For each of 6 sheets that contain tin, the table gives the electron affinity and minimum direct gap as calculated with PBEsol in GPAW. The atomic positions and cell shapes come from an earlier relaxation with PBE+D3(BJ).

```
crystal          form  electron affinity (eV)  minimum direct gap (eV)
BaSnF4   single layer                   1.452                     4.41
SnO          2 layers                   3.605                     2.12
PtSnS4       2 layers                   4.942                     1.38
PtSnSe4  single layer                   4.701                     1.23
HfSnS4   single layer                   6.292                     0.95
TiSn2S6  single layer                   5.863                     0.89
```

No crystal in the table exceeds HfSnS4 in electron affinity (6.292 eV), and none falls below BaSnF4 (1.452 eV). The table shows a broad inverse relation between minimum direct gap and electron affinity: a larger minimum direct gap usually accompanies a smaller electron affinity. An exception is PtSnS4: its minimum direct gap is larger than that of PtSnSe4 (1.38 eV against 1.23 eV), yet its electron affinity is larger (4.942 eV against 4.701 eV).